The table lists the mean nearest-neighbour distances of 17 crystals that contain tin, calculated with r2SCAN in GPAW. Unlike the other columns, the mean atomic mass requires no calculation beyond the formula.

| crystal | mean nearest-neighbour distance (Å) | mean atomic mass (u) |
|---|---|---|
| In6Au2Sn (P-3m1) | 2.8774 | 134 |
| Sn4PbTe4Se (I4/mmm) | 3.1280 | 127 |
| Ge2SnTe2Se (Cm) | 2.7411 | 100 |
| Sc4GeSnTe8 (C222) | 2.9030 | 99 |
| Zr10AlIn6Sn (P-31m) | 2.9028 | 97 |
| GeSn (Imm2) | 2.6133 | 96 |
| Ge7Sn5 (C2) | 2.5856 | 92 |
| Ge3Sn (Cc) | 2.5114 | 84 |
| Cu3Sn (P6_3/mmc) | 2.6200 | 77 |
| SiGe2Sn (Pmm2) | 2.5054 | 73 |
| GeSn6C5 (Pmm2) | 2.2246 | 70 |
| La2SnPbO6 (P4/mmm) | 2.2504 | 70 |
| Si2Ge2SnC (P3m1) | 2.2179 | 55 |
| SnO2 (I4_1/amd) | 2.0497 | 50 |
| Ge2SnO6 (C2/c) | 1.7777 | 40 |
| SrCaTiSnO6 (Pmmm) | 2.1228 | 39 |
| K2SnF6 (Fm-3m) | 2.1888 | 35 |

The mean nearest-neighbour distance ranges from 1.7777 Å for Ge2SnO6 to 3.1280 Å for Sn4PbTe4Se. A higher mean atomic mass mostly goes with a larger mean nearest-neighbour distance in these crystals. The trend does not hold for In6Au2Sn relative to Sc4GeSnTe8: mean atomic mass 134 u against 99 u, mean nearest-neighbour distance 2.8774 Å against 2.9030 Å. The crystal with the higher mean atomic mass thus has the smaller mean nearest-neighbour distance.